## Surface energy and mean nearest-neighbour distance computed for a set of films that contain cobalt

Each of the 8 films that contain cobalt in the table was calculated with CHGNet 0.3.0 in the chgnet package, and the table gives the resulting surface energy and mean nearest-neighbour distance.

```
crystal         crystal structure    film  surface energy (J/m²)  mean nearest-neighbour distance (Å)
Li2TiCoO4(010)               C2/m   7.4 Å                    0.8                               1.9335
Mn2CoNi(110)               P4/mmm   8.1 Å                    1.2                               2.4068
CoRh(11-20)                  R-3m   6.6 Å                    1.8                               2.4934
CoPdO2(10-10)                R-3m   5.0 Å                    0.7                               1.8827
Co3Ir2(001)                  Immm  12.9 Å                    2.2                               2.4393
MnCoSi(100)                  Pnma  11.4 Å                    1.3                               2.3026
Al2Co(11-20)            CdI2 type   5.5 Å                    1.4                               2.3372
CoNiF4(010)                  Cmmm   6.7 Å                    0.4                               1.9920
```

In surface energy, the table spans from CoNiF4(010), at 0.4 J/m², up to Co3Ir2(001), at 2.2 J/m². Crystals with a higher surface energy tend to have a larger mean nearest-neighbour distance as well, though not in every case. The comparison of Li2TiCoO4(010) with CoNiF4(010) runs against the tendency: the surface energy of Li2TiCoO4(010) is higher (0.8 J/m² against 0.4 J/m²), whereas its mean nearest-neighbour distance is smaller (1.9335 Å against 1.9920 Å).